For 8 films with (001) faces that contain oxygen, the table gives the band gap and ionisation energy as calculated with PBE+D3 in CP2K.

| crystal | crystal structure | film | band gap (eV) | ionisation energy (eV) |
|---|---|---|---|---|
| MgO(001) | – | 8 Å, Mg at the surface | 3.91 | 5.37 |
| SrCO3(001) | Pnma | 12.7 Å | 3.81 | 4.40 |
| TeO2(001) | P4_32_12 | 7.4 Å | 2.94 | 6.68 |
| GeO2(001) | P4_12_12 | 7.2 Å | 2.08 | 7.92 |
| AlNO4(001) | P2_1 | 7.9 Å | 1.65 | 8.28 |
| MgZnO2(001) | – | 8 Å, Zn at the surface | 1.32 | 4.80 |
| SnO2(001) | Pa-3 | 10.2 Å | 0.39 | 7.53 |
| MgCdO2(001) | – | 8 Å, Cd at the surface | 0.26 | 2.77 |

In this table, the ionisation energy and the band gap show no clear relation.